Computed volume per atom, Fermi velocity and formation energy of crystals of two elements

We calculate the volume per atom, Fermi velocity and formation energy of 6 crystals of two elements with r2SCAN-L, using VASP, and collect the results below.

\begin{tabular}{lrrrr}
\hline
crystal & structure & volume per atom (Å³) & mean Fermi velocity (×10⁵ m/s) & formation energy (eV/atom) \\
\hline
NiCu3 & I4/mmm & 11.419 & 5.403 & 0.02 \\
VAl & Cmmm & 13.998 & 3.758 & -0.28 \\
TiPt & CsCl type & 15.982 & 3.863 & -0.76 \\
AuPt3 & Cmmm & 16.216 & 3.755 & 0.04 \\
AlAu2 & I4/mmm & 16.739 & 11.744 & -0.23 \\
NbPt & CsCl type & 17.117 & 4.244 & -0.26 \\
\hline
\end{tabular}

In this set the Fermi velocity does not follow the volume per atom in any clear way.